**Point defects in crystals that contain silicon, calculated maximum gap near the Fermi level, substitution energy and distance to the site's neighbours**

We calculated maximum gap near the Fermi level, substitution energy and distance to the site's neighbours for 6 point defects in crystals that contain silicon with PBEsol, using the unnamed plane-wave code. The table gives the results.

```
crystal	crystal structure	defect	max. gap near the Fermi level (eV)	substitution energy (eV)	mean distance to neighbours (Å)
SiSnSe2S2	C2	Bi-doped, +3% biaxial strain in the (001) plane, cell of 30 atoms	0.9	2.3	2.66
Mg2SiO4	spinel	Sb-doped, cell of 56 atoms	1.8	7.4	2.31
Si9Sn	R3m	As-doped, cell of 40 atoms	0.2	-0.3	2.42
Si3N4	P31c	Pd-doped, cell of 28 atoms	2.1	7.8	1.98
Ca2SiO4	I4/mmm	S-doped, cell of 35 atoms	3.7	6.2	2.16
Si2GeO6	C2	Sb-doped, cell of 36 atoms	2.4	2.7	1.97
```

Of the crystals listed, Bi-doped SiSnSe2S2 has the largest distance to the site's neighbours (2.66 Å) and Sb-doped Si2GeO6 the smallest distance to the site's neighbours (1.97 Å). The distance to the site's neighbours and the maximum gap near the Fermi level largely run against each other: a larger distance to the site's neighbours usually comes with a smaller maximum gap near the Fermi level. Against this tendency, Bi-doped SiSnSe2S2 has a larger distance to the site's neighbours than As-doped Si9Sn (2.66 Å against 2.42 Å) and still a larger maximum gap near the Fermi level (0.9 eV against 0.2 eV).

The defects carry no charge, and atoms added or removed are taken from or given to the pure elements.